**Films with (100) faces compared by surface energy, ionisation energy and minimum direct gap**

This entry covers 6 films with (100) faces. Their surface energy, ionisation energy and minimum direct gap come from PBE calculations run in Quantum ESPRESSO.

```
crystal,crystal structure,film,surface energy (J/m²),ionisation energy (eV),minimum direct gap (eV)
GaAlP2(100),P-4m2,9.7 Å,0.83,5.5,1.371
Ga2SbAsP2(100),Imm2,3.9 Å,0.50,5.1,0.178
Al4GaP5(100),I-4m2,7.8 Å,0.86,5.7,1.759
LaLuO3(100),Pnma,6.0 Å,0.99,5.2,3.033
CdHg4Se5(100),I-4m2,8.9 Å,0.14,5.4,0.633
Ga5Sb2As2P(100),Imm2,8.3 Å,0.50,4.8,0.979
```

The surface energy ranges from 0.14 J/m² for CdHg4Se5(100) up to 0.99 J/m² for LaLuO3(100). Crystals with a larger minimum direct gap mostly have a higher surface energy as well. CdHg4Se5(100) and Ga2SbAsP2(100) go against this: CdHg4Se5(100) has a minimum direct gap of 0.633 eV and Ga2SbAsP2(100) one of 0.178 eV, but the surface energy is 0.14 J/m² for CdHg4Se5(100) and 0.50 J/m² for Ga2SbAsP2(100), so that of CdHg4Se5(100) is lower.